**Density of states near the Fermi level and lattice parameter a across crystals of space group P4/nmm that contain silver**

These are calculated values, not measured ones: density of states near the Fermi level and lattice parameter a for 6 crystals of space group P4/nmm that contain silver, computed with PBE using CP2K 2026.2. The mean atomic mass column needs no calculation, since it is fixed by the formula.

```
crystal   DOS within 0.2 eV of the Fermi level (states/eV per atom)   a (Å)  mean atomic mass (u)
AlAg                                                          0.390  2.8908                 67.43
TiAg                                                          0.494  2.9295                 77.87
NbAg                                                          0.769  3.4438                100.39
ZrAg                                                          0.571  3.4948                 99.55
SrAg2As2                                                      0.304  4.4645                 90.64
LaAgBiSb                                                      0.307  4.5599                144.38
```

There is a tendency for the lattice parameter a to be larger where the mean atomic mass is higher. NbAg and SrAg2As2 go against this: the mean atomic mass of NbAg is higher (100.39 u against 90.64 u), yet its lattice parameter a is smaller (3.4438 Å against 4.4645 Å). AlAg sits at the low end with a lattice parameter a of 2.8908 Å, and LaAgBiSb at the high end with 4.5599 Å.